This section collects the lattice parameter a and density of states near the Fermi level of 10 crystals with the hcp structure. Every value was obtained from rev-vdW-DF2 calculations carried out in CP2K 2026.2.

```
crystal	a (Å)	DOS within 0.2 eV of the Fermi level (states/eV per atom)
Sb	3.492	0.7
Lu	3.447	1.7
In	3.424	0.5
Hf	3.192	0.8
Ti	2.919	1.1
Ta	2.886	1.3
Al	2.837	0.4
Pd	2.763	2.4
Re	2.762	0.8
Os	2.739	0.6
```

Comparing the density of states near the Fermi level with the lattice parameter a across the table reveals no clear trend.